What the table holds is the substitution energy, distance to the site's neighbours and change in volume per atom of 7 tantalum-doped crystals that contain nitrogen, and every value comes from a SevenNet-l3i5 calculation run in SevenNet 0.13.0.

```
crystal     crystal structure                      defect  substitution energy (eV)  mean distance to neighbours (Å)  change in volume (%)
Zr3HfCN3                  R3m  Ta-doped, cell of 32 atoms                       1.0                            2.299                  -1.0
BaHfN2                 P4/nmm  Ta-doped, cell of 32 atoms                       0.8                            2.071                  -0.9
ZrHfN2                 P4/mmm  Ta-doped, cell of 32 atoms                       1.6                            2.289                  -0.5
NbW2CN2                  P3m1  Ta-doped, cell of 24 atoms                      -0.1                            2.305                  -0.2
Zr3Hf2NbN6               P3m1  Ta-doped, cell of 48 atoms                      -0.1                            2.207                  -0.2
HfNbCN                    R3m  Ta-doped, cell of 28 atoms                      -0.2                            2.234                  -0.2
Nb2WCN2                  Amm2  Ta-doped, cell of 30 atoms                      -0.2                            2.222                  -0.2
```

On average, the 4 crystals that contain niobium come to a substitution energy of -0.2 eV, while the remaining crystals average 1.1 eV. As a rough rule in this table, a higher substitution energy goes along with a smaller change in volume per atom, with some exceptions. Take Ta-doped ZrHfN2 and Ta-doped Zr3HfCN3, though. The substitution energy of Ta-doped ZrHfN2 is higher, 1.6 eV to 1.0 eV, but its change in volume per atom, at -0.5 %, is larger than the -1.0 % of Ta-doped Zr3HfCN3. We take neutral defects, and the energies refer to atoms exchanged with the pure elements.